**Surface energy, mean nearest-neighbour distance, work function and density of states near the Fermi level of films that contain carbon**

The surface energy, mean nearest-neighbour distance, work function and density of states near the Fermi level shown here for 17 films that contain carbon were obtained by calculation, with PBEsol as the method and the unnamed code as the program.

```json
[
  {"crystal": "TaNbC(11-20)", "crystal structure": "P3m1", "film": "6.2 Å", "surface energy (J/m²)": 3.635, "mean nearest-neighbour distance (Å)": 2.1014, "work function (eV)": 3.6, "DOS within 0.2 eV of the Fermi level (states/eV per atom)": 0.9},
  {"crystal": "Ti2GaC(11-20)", "crystal structure": "P6_3/mmc", "film": "4.6 Å", "surface energy (J/m²)": 2.607, "mean nearest-neighbour distance (Å)": 2.1929, "work function (eV)": 3.7, "DOS within 0.2 eV of the Fermi level (states/eV per atom)": 0.8},
  {"crystal": "Sc3RuC4(100)", "crystal structure": "Immm", "film": "4.9 Å", "surface energy (J/m²)": 2.399, "mean nearest-neighbour distance (Å)": 1.8329, "work function (eV)": 3.6, "DOS within 0.2 eV of the Fermi level (states/eV per atom)": 0.7},
  {"crystal": "Ta2Nb2C3(11-20)", "crystal structure": "R3m", "film": "6.2 Å", "surface energy (J/m²)": 3.597, "mean nearest-neighbour distance (Å)": 2.0745, "work function (eV)": 3.9, "DOS within 0.2 eV of the Fermi level (states/eV per atom)": 0.7},
  {"crystal": "Nb4C3(11-20)", "crystal structure": "R-3m", "film": "6.2 Å", "surface energy (J/m²)": 3.469, "mean nearest-neighbour distance (Å)": 2.0836, "work function (eV)": 3.7, "DOS within 0.2 eV of the Fermi level (states/eV per atom)": 0.6},
  {"crystal": "ZrTa2C3(10-10)", "crystal structure": "P-3m1", "film": "5.5 Å", "surface energy (J/m²)": 4.007, "mean nearest-neighbour distance (Å)": 2.0368, "work function (eV)": 4.6, "DOS within 0.2 eV of the Fermi level (states/eV per atom)": 0.5},
  {"crystal": "Nb4CN2(100)", "crystal structure": "I-4m2", "film": "8.8 Å", "surface energy (J/m²)": 1.890, "mean nearest-neighbour distance (Å)": 2.1130, "work function (eV)": 3.4, "DOS within 0.2 eV of the Fermi level (states/eV per atom)": 0.5},
  {"crystal": "Zr3NbC2N2(11-20)", "crystal structure": "R-3m", "film": "4.8 Å", "surface energy (J/m²)": 3.304, "mean nearest-neighbour distance (Å)": 2.1916, "work function (eV)": 3.4, "DOS within 0.2 eV of the Fermi level (states/eV per atom)": 0.5},
  {"crystal": "Mo6C5(110)", "crystal structure": "C2/m", "film": "8.8 Å", "surface energy (J/m²)": 2.134, "mean nearest-neighbour distance (Å)": 2.0038, "work function (eV)": 4.1, "DOS within 0.2 eV of the Fermi level (states/eV per atom)": 0.5},
  {"crystal": "ZrTaC2(010)", "crystal structure": "C2/m", "film": "4.8 Å", "surface energy (J/m²)": 3.683, "mean nearest-neighbour distance (Å)": 2.1794, "work function (eV)": 3.8, "DOS within 0.2 eV of the Fermi level (states/eV per atom)": 0.4},
  {"crystal": "HfNbCN(11-20)", "crystal structure": "R3m", "film": "4.8 Å", "surface energy (J/m²)": 3.247, "mean nearest-neighbour distance (Å)": 2.1509, "work function (eV)": 3.8, "DOS within 0.2 eV of the Fermi level (states/eV per atom)": 0.4},
  {"crystal": "TiWC2(11-20)", "crystal structure": "R-3m", "film": "6.1 Å", "surface energy (J/m²)": 3.366, "mean nearest-neighbour distance (Å)": 2.0528, "work function (eV)": 4.3, "DOS within 0.2 eV of the Fermi level (states/eV per atom)": 0.4},
  {"crystal": "Ta2NbC3(001)", "crystal structure": "Immm", "film": "14.1 Å", "surface energy (J/m²)": 3.712, "mean nearest-neighbour distance (Å)": 2.1749, "work function (eV)": 4.2, "DOS within 0.2 eV of the Fermi level (states/eV per atom)": 0.4},
  {"crystal": "Ti3CN2(100)", "crystal structure": "C2/m", "film": "9.0 Å", "surface energy (J/m²)": 3.573, "mean nearest-neighbour distance (Å)": 2.0384, "work function (eV)": 3.7, "DOS within 0.2 eV of the Fermi level (states/eV per atom)": 0.4},
  {"crystal": "GeSn2C(10-10)", "crystal structure": "P6_3mc", "film": "6.8 Å", "surface energy (J/m²)": 0.655, "mean nearest-neighbour distance (Å)": 2.2813, "work function (eV)": 4.4, "DOS within 0.2 eV of the Fermi level (states/eV per atom)": 0.4},
  {"crystal": "LaC2(001)", "crystal structure": "I4/mmm", "film": "19.6 Å", "surface energy (J/m²)": 0.907, "mean nearest-neighbour distance (Å)": 1.7169, "work function (eV)": 4.2, "DOS within 0.2 eV of the Fermi level (states/eV per atom)": 0.3},
  {"crystal": "LuC2(100)", "crystal structure": "I4/mmm", "film": "5.3 Å", "surface energy (J/m²)": 1.496, "mean nearest-neighbour distance (Å)": 1.6585, "work function (eV)": 3.5, "DOS within 0.2 eV of the Fermi level (states/eV per atom)": 0.3}
]
```

The mean nearest-neighbour distance spans from 1.6585 Å for LuC2(100) up to 2.2813 Å for GeSn2C(10-10). If we set the density of states near the Fermi level against the mean nearest-neighbour distance, no clear pattern emerges for these crystals.